Formation energy and minimum optical phonon frequency of crystals of three elements

Here we look at 14 crystals of three elements. For each one, the table gives the formation energy and minimum optical phonon frequency, calculated with LDA using SIESTA 5.4.2.

\begin{tabular}{lrr}
\hline
crystal & formation energy (eV/atom) & min. optical phonon at Γ (cm⁻¹) \\
\hline
Pb8Se7S (Pmmm) & -0.61 & 29.4 \\
LiTlI2 (P4/mmm) & -1.15 & -83.8 \\
AuIrSe2 (R-3m) & 0.07 & 56.5 \\
Ga2TeSe (R3m) & -0.41 & 50.3 \\
Al6Co2Ni (P-3m1) & -0.38 & 102.3 \\
Zr2SiGe (Pmmm) & -0.67 & 87.0 \\
Sb2TeSe2 (R3m) & -0.24 & 55.0 \\
MoSeO6 (P4/mmm) & -1.05 & -237.8 \\
LiCdN (half-Heusler) & -0.33 & 330.1 \\
Na3AsS3 (R3c) & -0.99 & 80.8 \\
TaAsI (P-6m2) & -0.31 & 38.1 \\
YGaN2 (R-3m) & -1.35 & 94.5 \\
TlAgI2 (P4/mmm) & -0.52 & -36.8 \\
PtReS4 (P2/m) & -0.55 & 102.7 \\
\hline
\end{tabular}

Among these crystals, the minimum optical phonon frequency is highest for LiCdN, where it reaches 330.1 cm⁻¹. It is lowest for MoSeO6, at −237.8 cm⁻¹. In this table, the minimum optical phonon frequency and the formation energy do not seem to be related in any clear way. In this table, a negative phonon frequency is how an imaginary frequency is written. An imaginary frequency tells us that the structure is not stable in this form.